You'll find 14 films that contain silicon listed below together with their electron affinity and ionisation energy, each calculated with PBEsol using VASP. For the geometries, I used structures that had been relaxed with PBE beforehand.

```
crystal	crystal structure	film	electron affinity (eV)	ionisation energy (eV)
SiO2(110)	C222_1	4.4 Å	3.0	8.385
Si2GeSnC2(11-20)	P3m1	7.1 Å	4.3	4.398
SiGe(11-20)	R-3m	9.9 Å, H-capped	3.7	4.528
TiNiSi(110)	half-Heusler	3.9 Å	4.1	4.181
Si5Ge2C(100)	I-4	13.2 Å	4.5	4.888
SnGeSiC(11-20)	P3m1	7.5 Å	4.5	4.589
SiC(10-10)	NiAs type	5.0 Å	5.8	5.857
Si2GeC(11-20)	P3m1	3.5 Å	4.5	4.534
Si3Ge2Sn(100)	Imm2	8.1 Å, H-capped	3.7	4.466
CoMoSi(110)	half-Heusler	7.8 Å	4.8	4.831
Lu2Si3N4O3(100)	P-42_1m	3.8 Å	2.9	5.306
CaAl2SiPb(11-20)	P3m1	4.3 Å	3.6	4.306
TiSiO4(100)	Pmn2_1	8.5 Å	4.1	6.262
MgSiP2(010)	Pna2_1	8.1 Å	4.1	5.609
```

The electron affinity does not follow the ionisation energy in any clear way in this set. Averaged over the 3 crystals that contain oxygen, the electron affinity is 3.3 eV. For the others it is 4.3 eV. The electron affinity is largest for SiC(10-10), at 5.8 eV, and smallest for Lu2Si3N4O3(100), at 2.9 eV.